Work function, surface energy, density of states near the Fermi level and mean nearest-neighbour distance for a set of films that contain gold

The table covers 17 films that contain gold. Each row gives work function, surface energy, density of states near the Fermi level and mean nearest-neighbour distance as calculated with PBE, using VASP.

| crystal | crystal structure | film | work function (eV) | surface energy (J/m²) | DOS within 0.2 eV of the Fermi level (states/eV per atom) | mean nearest-neighbour distance (Å) |
|---|---|---|---|---|---|---|
| TiCoAuMo(110) | P4mm | 6.7 Å | 4.481 | 1.8 | 1.310 | 2.5450 |
| ZnAuGe2(100) | Pmn2_1 | 8.0 Å | 4.554 | 0.3 | 0.338 | 2.5847 |
| CuAuSnBi(11-20) | P3m1 | 4.4 Å | 4.295 | 0.5 | 0.361 | 2.6207 |
| Ni2AuSn(110) | Heusler | 4.4 Å | 4.576 | 1.0 | 0.674 | 2.6209 |
| NiAu2Pd(110) | P4/mmm | 4.1 Å | 5.308 | 1.3 | 1.308 | 2.6386 |
| CuAu3Sn4(100) | C2/m | 5.5 Å | 4.531 | 0.7 | 0.467 | 2.7030 |
| AuPt(10-10) | R-3m | 4.1 Å | 5.544 | 1.2 | 0.944 | 2.7053 |
| CuAu(110) | P4/mmm | 8.1 Å | 4.910 | 1.1 | 0.317 | 2.7054 |
| CuAuSn(001) | I4/mmm | 19.4 Å | 4.511 | 0.6 | 0.442 | 2.7438 |
| AuPdSn2(10-10) | P-3m1 | 14.7 Å | 4.247 | 0.7 | 0.432 | 2.7599 |
| AuPd(100) | P4/nmm | 8.6 Å | 4.993 | 1.3 | 0.999 | 2.7602 |
| AuSbTe2(11-20) | R3m | 6.2 Å | 4.673 | 0.3 | 0.500 | 2.8002 |
| Au5Pt(100) | C2/m | 21.2 Å | 5.193 | 0.8 | 0.373 | 2.8827 |
| In2Au3Bi(010) | C2/m | 5.4 Å | 4.206 | 0.3 | 0.495 | 2.9225 |
| SrAu2(11-20) | P6/mmm | 9.6 Å | 3.519 | 0.7 | 0.322 | 2.9353 |
| Hf2Au(001) | I4/mmm | 11.7 Å | 4.019 | 2.7 | 1.480 | 2.9534 |
| CsNaAu2(110) | P4/mmm | 11.1 Å | 2.978 | 0.1 | 0.084 | 3.1705 |

Hf2Au(001) has the highest surface energy in the table, 2.7 J/m², and CsNaAu2(110) the lowest, 0.1 J/m². The density of states near the Fermi level and the surface energy mostly go together. A higher density of states near the Fermi level usually comes with a higher surface energy. Against this tendency, AuSbTe2(11-20) has a higher density of states near the Fermi level than CuAu(110) (0.500 states/eV per atom against 0.317 states/eV per atom) and yet a lower surface energy (0.3 J/m² against 1.1 J/m²).